## Outward shift of the neighbours and defect formation energy of palladium vacancies

For 12 palladium vacancies, the table reports the outward shift of the neighbours and defect formation energy, computed at the PBE level in VASP.

| crystal | crystal structure | defect | mean outward shift of neighbours (Å) | defect formation energy (eV) |
|---|---|---|---|---|
| SrPd2 | cubic Laves | Pd vacancy, cell of 23 atoms | 0.01 | 1.7 |
| Pd5PtSi3 | Amm2 | Pd vacancy (site 2 of 3), cell of 35 atoms | -0.04 | 1.4 |
| NaPd3O4 | Pm-3n | Pd vacancy, cell of 31 atoms | 0.08 | 2.6 |
| Li2AlPd | F-43m | Pd vacancy, cell of 31 atoms | -0.04 | 2.3 |
| LiPd2Sn | Heusler | Pd vacancy, cell of 31 atoms | -0.08 | 0.9 |
| Al2Pd3 | I4/mmm | Pd vacancy (14-fold site), cell of 24 atoms | -0.02 | 0.4 |
| PdSi | Pnma | Pd vacancy, cell of 31 atoms | -0.09 | 2.0 |
| PdPt3Si4 | Pm | Pd vacancy, cell of 31 atoms | -0.11 | 1.6 |
| Pd2Pt | I4/mmm | Pd vacancy, cell of 26 atoms | -0.05 | 1.2 |
| PdPt | P4/mmm | Pd vacancy, −0.75% biaxial strain in the (001) plane, cell of 31 atoms | -0.06 | 0.9 |
| MnPd | CsCl type | Pd vacancy, cell of 31 atoms | -0.11 | 1.7 |
| Ag2PdO2 | Immm | Pd vacancy, cell of 34 atoms | 0.32 | 1.2 |

In this table, the defect formation energy and the outward shift of the neighbours show no clear relation.

The energies listed refer to neutral defects, for which atoms are exchanged with the pure elements.